**Data set: lattice parameter b, formation energy and lattice parameter c of crystals of space group C222 that contain germanium**

Each row of the table corresponds to one of 7 crystals of space group C222 that contain germanium and gives its lattice parameter b, formation energy and lattice parameter c. The values were calculated with optB88-vdW using SIESTA.

| crystal | b (Å) | formation energy (eV/atom) | c (Å) |
|---|---|---|---|
| Ta3Si4Ge2 | 8.5248 | −0.244 | 6.691 |
| TiTa2Si4Ge2 | 8.4708 | −0.317 | 6.719 |
| Ti3Si4Ge2 | 8.3889 | −0.386 | 6.727 |
| Ge2BiSb3S8 | 11.0243 | −0.411 | 7.913 |
| Ge2BiSb3Se8 | 11.4513 | −0.194 | 8.248 |
| Sc4GeSnTe8 | 11.9177 | −0.885 | 8.501 |
| Ge2BiSb3Te8 | 12.2358 | −0.003 | 8.738 |

As a rule, though not without exceptions, the crystals whose lattice parameter c is larger are also those whose lattice parameter b is larger. Set against Ta3Si4Ge2, Ti3Si4Ge2 breaks the pattern: with 6.727 Å its lattice parameter c is larger than the 6.691 Å of Ta3Si4Ge2, but with 8.3889 Å its lattice parameter b is smaller than the 8.5248 Å of Ta3Si4Ge2.